Mean nearest-neighbour distance and band gap of crystals of space group R-3 that contain tin

For each of 16 crystals of space group R-3 that contain tin, the table shows the mean nearest-neighbour distance and band gap. These figures were computed with PBE, using VASP.

| crystal | mean nearest-neighbour distance (Å) | band gap (eV) |
|---|---|---|
| HfSn3O8 | 2.11 | 1.734 |
| K2SnH6O6 | 1.31 | 3.649 |
| CoCu5Sn6 | 2.57 | 0.000 |
| SrSnB2O6 | 1.57 | 3.594 |
| SiSn3O8 | 1.92 | 0.986 |
| CaSnF6 | 2.03 | 5.386 |
| CdSnF6 | 2.04 | 3.824 |
| TaSn2BiO6 | 2.13 | 1.968 |
| La2ZnSnO6 | 2.14 | 2.890 |
| SnSb7 | 3.00 | 0.000 |
| Sn | 2.90 | 0.000 |
| CoSnO3 | 2.06 | 0.000 |
| Cu5AgSn6 | 2.63 | 0.000 |
| CaLa2SnO6 | 2.17 | 3.828 |
| NiCu5Sn6 | 2.59 | 0.000 |
| FeCu5Sn6 | 2.60 | 0.000 |

The mean band gap is 0.000 eV for the 4 crystals that contain copper and 2.322 eV for all others. Crystals with a larger band gap tend to have a smaller mean nearest-neighbour distance. Not every crystal fits. CaLa2SnO6 has the larger band gap (3.828 eV, against 0.986 eV for SiSn3O8) but the larger mean nearest-neighbour distance (2.17 Å, against 1.92 Å).